In the table, 10 sheets that contain tin are given with their energy above the bulk, mean nearest-neighbour distance and effective electron mass, which were obtained from LDA calculations in SIESTA 5.4.2.

| crystal | form | energy above the bulk (J/m²) | mean nearest-neighbour distance (Å) | electron mass (mₑ) |
|---|---|---|---|---|
| ZrSn2S6 | single layer | 0.233 | 2.56 | 0.6 |
| HfSnO3 | 2 layers | 0.274 | 2.08 | 0.9 |
| SnS2 | single layer | 0.292 | 2.57 | 0.4 |
| PtSnSe2S2 | single layer | 0.293 | 2.46 | 0.4 |
| TiSn2S6 | single layer | 0.305 | 2.49 | 0.6 |
| GeSn2Se3S3 | single layer | 0.306 | 2.55 | 0.3 |
| GeSnBi4Te8 | single layer | 0.341 | 3.03 | 0.1 |
| InSnBiTe4 | single layer | 0.368 | 3.02 | 0.2 |
| CdSn3O4 | single layer | 0.564 | 2.19 | 2.4 |
| Sn3PbO4 | 2 layers | 0.595 | 2.22 | 0.4 |

Crystals with a larger effective electron mass tend to have a smaller mean nearest-neighbour distance. An exception is found for ZrSn2S6 and PtSnSe2S2: the effective electron mass of ZrSn2S6 is larger (0.6 mₑ against 0.4 mₑ), yet its mean nearest-neighbour distance is larger (2.56 Å against 2.46 Å). The effective electron mass of CdSn3O4, 2.4 mₑ, is the largest value in the table. At the other end, 0.1 mₑ is obtained for GeSnBi4Te8. Averaged over the 3 crystals that contain oxygen, the effective electron mass is 1.2 mₑ. For the remaining crystals, the average is 0.4 mₑ.